The table below lists the mean nearest-neighbour distance, density, density of states near the Fermi level and lattice parameter c of 7 crystals of space group R-3m that contain platinum, calculated with AM05 in Quantum ESPRESSO 7.5.

```
crystal  mean nearest-neighbour distance (Å)  density (g/cm³)  DOS within 0.2 eV of the Fermi level (states/eV per atom)    c (Å)
AgPt                                    2.76           16.256                                                      0.385  14.0712
AuPt                                    2.80           20.559                                                      0.580  13.9721
PtRu                                    2.71           17.464                                                      1.365  13.2398
FePt                                    2.65           15.469                                                      0.758  12.9277
CuPt                                    2.63           16.134                                                      0.425  12.7349
NiPt                                    2.60           16.311                                                      1.500  12.5498
AlPt                                    2.62           12.637                                                      0.265  12.1406
```

In most cases, a crystal with a larger mean nearest-neighbour distance than another also has the larger lattice parameter c of the two. Against this tendency, the lattice parameter c of AuPt is smaller than that of AgPt, 13.9721 Å as opposed to 14.0712 Å, even though AuPt has the larger mean nearest-neighbour distance of the two (2.80 Å as opposed to 2.76 Å).